Table contents: ionisation energy, electron affinity and band gap of 11 films that contain carbon, from WC calculations performed with SIESTA. The calculations used structures relaxed at the PBE level.

<table>
<tr><th>crystal</th><th>crystal structure</th><th>film</th><th>ionisation energy (eV)</th><th>electron affinity (eV)</th><th>band gap (eV)</th></tr>
<tr><td>In2CO(11-20)</td><td>R3m</td><td>3.7 Å</td><td>4.98</td><td>4.5</td><td>0.452</td></tr>
<tr><td>Si4Ge2SnC3(11-20)</td><td>R3m</td><td>3.5 Å</td><td>4.61</td><td>4.0</td><td>0.571</td></tr>
<tr><td>Si2GeC(11-20)</td><td>R3m</td><td>3.5 Å</td><td>4.75</td><td>4.2</td><td>0.602</td></tr>
<tr><td>HgSnCO(11-20)</td><td>R3m</td><td>7.2 Å</td><td>5.04</td><td>4.3</td><td>0.720</td></tr>
<tr><td>TiSiC2(11-20)</td><td>P3m1</td><td>8.0 Å</td><td>4.24</td><td>3.5</td><td>0.735</td></tr>
<tr><td>HfSiC2(11-20)</td><td>R3m</td><td>6.6 Å</td><td>3.56</td><td>2.8</td><td>0.755</td></tr>
<tr><td>Si2Ge2SnC(100)</td><td>Imm2</td><td>3.8 Å</td><td>4.86</td><td>4.0</td><td>0.810</td></tr>
<tr><td>CaBe2CS(11-20)</td><td>P3m1</td><td>6.9 Å</td><td>3.31</td><td>1.4</td><td>1.955</td></tr>
<tr><td>SnC(110)</td><td>zinc blende</td><td>3.6 Å, H-capped</td><td>4.98</td><td>1.9</td><td>3.082</td></tr>
<tr><td>SiC(10-10)</td><td>P6_3mc</td><td>5.4 Å, H-capped</td><td>5.09</td><td>2.0</td><td>3.110</td></tr>
<tr><td>KCaCO3F(11-20)</td><td>P-6m2</td><td>7.7 Å</td><td>5.42</td><td>1.2</td><td>4.221</td></tr>
</table>

The data show a general trend of band gap falling with increasing electron affinity. HgSnCO(11-20) deviates from this trend: its electron affinity (4.3 eV) exceeds that of Si4Ge2SnC3(11-20) (4.0 eV), yet its band gap (0.720 eV) is larger than that of Si4Ge2SnC3(11-20) (0.571 eV). The band gap ranges from 0.452 eV for In2CO(11-20) to 4.221 eV for KCaCO3F(11-20).